## Crystals that contain niobium, with calculated minimum optical phonon frequency, elastic constant C13 and elastic constant C33

Listed below are 12 crystals that contain niobium together with their minimum optical phonon frequency, elastic constant C13 and elastic constant C33. The values come from PET-OMat-S calculations performed in UPET 0.3.1.

| crystal | min. optical phonon at Γ (cm⁻¹) | C13 (GPa) | C33 (GPa) |
|---|---|---|---|
| Ta2NbP3 (P-6) | 17 | 116 | 275.5 |
| Ta3NbC2N2 (P3m1) | 41 | 202 | 325.0 |
| CsNaNbSe2 (P3m1) | 45 | 12 | 43.7 |
| Ti2TaNbCo8 (P3m1) | 51 | 108 | 324.9 |
| NbV4MoC6 (P-6m2) | 72 | 169 | 743.3 |
| ZrNb4AlN6 (P3m1) | 80 | 219 | 397.0 |
| HfNb2WN2 (P4mm) | 92 | 187 | 284.4 |
| NbAlC2 (P6_3mc) | 97 | 114 | 161.5 |
| Ti2TaNbRu4 (P4/mmm) | 116 | 180 | 293.2 |
| Hf2NbCN2 (I4mm) | 122 | 127 | 492.4 |
| NbAl10Mo (R-3) | 148 | 78 | 229.2 |
| NbRuCN (R3m) | 157 | 137 | 217.3 |

The minimum optical phonon frequencies and elastic constants C33 listed here do not follow each other in any evident way. A mean minimum optical phonon frequency of 56 cm⁻¹ is found for the 4 crystals that contain tantalum, against 102 cm⁻¹ for all other entries.